## Data for crystals that contain bismuth: density and mean nearest-neighbour distance

This table holds calculated density and mean nearest-neighbour distance for 8 crystals that contain bismuth. I ran the calculations in VASP at the revPBE+D3(BJ) level. No calculation was needed for the mean atomic mass, since the formula fixes it.

| crystal | mean atomic mass (u) | density (g/cm³) | mean nearest-neighbour distance (Å) |
|---|---|---|---|
| TlBi (CsCl type) | 206.7 | 11.6 | 3.3709 |
| AlInBiP (Pmm2) | 95.4 | 5.7 | 2.5342 |
| LiBiO2 (R-3m) | 62.0 | 7.9 | 2.3347 |
| RbBiO2 (R-3m) | 81.6 | 7.2 | 2.5654 |
| KBiO2 (R-3m) | 70.0 | 6.6 | 2.5267 |
| SnPbBi2 (R3m) | 186.0 | 9.7 | 3.1548 |
| Bi2TeSe (P3m1) | 156.1 | 8.5 | 3.0071 |
| In2Ag3BiO6 (C2/m) | 71.5 | 7.4 | 2.1301 |

The mean nearest-neighbour distance of TlBi, 3.3709 Å, is the largest in the table, and that of In2Ag3BiO6, 2.1301 Å, is the smallest. Crystals with a larger mean nearest-neighbour distance mostly have a higher mean atomic mass as well. The tendency does not hold for LiBiO2 and In2Ag3BiO6. The mean nearest-neighbour distance of LiBiO2 is larger (2.3347 Å against 2.1301 Å), but its mean atomic mass (62.0 u) is lower than that of In2Ag3BiO6 (71.5 u).